We calculated the mean nearest-neighbour distance and formation energy of 8 crystals that contain scandium. The method was HSE06, and the program was the unnamed code. The mean atomic mass needs no calculation. The formula fixes it.

```
crystal	structure	mean nearest-neighbour distance (Å)	formation energy (eV/atom)	mean atomic mass (u)
ScVB2O6	R-3	1.5151	-2.93	21.35
ScTl3C3	P6_3/mmc	2.3297	1.07	99.16
LiScRhSb	F-43m	2.7636	-1.07	69.14
Sc3InN	Pm-3m	2.4087	-1.23	52.74
ScWO4	Cmmm	1.9647	-2.67	48.80
Ba2ScRuO6	Fm-3m	2.1493	-2.58	51.67
SrSc2TiO6	P4/mmm	2.1151	-2.57	32.14
Sc2CuO4	I4/mmm	2.0010	-2.60	31.06
```

ScTl3C3 has the highest formation energy in the table, 1.07 eV/atom. ScVB2O6 has the lowest, -2.93 eV/atom. The formation energy and the mean nearest-neighbour distance tend to rise together. A higher formation energy usually comes with a larger mean nearest-neighbour distance. Among the departures from this tendency is ScTl3C3. Its formation energy of 1.07 eV/atom exceeds the -1.07 eV/atom of LiScRhSb, whereas its mean nearest-neighbour distance (2.3297 Å) is smaller than the 2.7636 Å found for LiScRhSb. The formation energy averages -2.67 eV/atom over the 5 crystals that contain oxygen. Over the other crystals it averages -0.41 eV/atom. Not every crystal here may be possible to make. Calculations of this kind cannot tell, and some are known only on paper.